I calculated the minimum direct gap and ionisation energy of 14 films that contain arsenic with LDA, using GPAW 26.7.0, and collected the results in the following table. Before these calculations, all structures had been relaxed with r2SCAN.

```
crystal,crystal structure,film,minimum direct gap (eV),ionisation energy (eV)
RbAsF6(11-20),R-3,3.8 Å,5.58,9.037
Al2AsP(11-20),R3m,3.9 Å,2.20,6.053
AlAs(001),Pa-3,7.0 Å,1.96,5.782
AlGa4As5(11-20),R3m,4.0 Å,1.89,5.413
Ga3AlAs4(11-20),P3m1,8.0 Å,1.61,5.398
AlGa2SbAs2(11-20),P3m1,8.2 Å,1.25,5.122
AlIn2AsP2(010),Cm,10.3 Å,1.19,5.410
Al2GaAsP2(010),Imm2,9.8 Å,1.15,5.572
GaInAs2(11-20),P3m1,8.3 Å,1.12,5.342
AlIn2As3(100),I-4m2,8.4 Å,0.94,5.190
Al4Sb2AsP(010),Cm,10.4 Å,0.84,5.046
MgBe2As2(11-20),P-3m1,15.1 Å,0.80,4.756
Ga2InSbAs2(11-20),P3m1,6.4 Å,0.44,5.151
AlGa2Sb2As(11-20),P3m1,6.4 Å,0.40,5.099
```

RbAsF6(11-20) came out with the largest minimum direct gap, 5.58 eV, and AlGa2Sb2As(11-20) with the smallest minimum direct gap, 0.40 eV. Crystals with a larger minimum direct gap tended to have a higher ionisation energy as well. The trend was broken by Ga3AlAs4(11-20) and Al2GaAsP2(010): although the minimum direct gap of Ga3AlAs4(11-20) (1.61 eV) was larger than that of Al2GaAsP2(010) (1.15 eV), its ionisation energy (5.398 eV) was lower than that of Al2GaAsP2(010) (5.572 eV).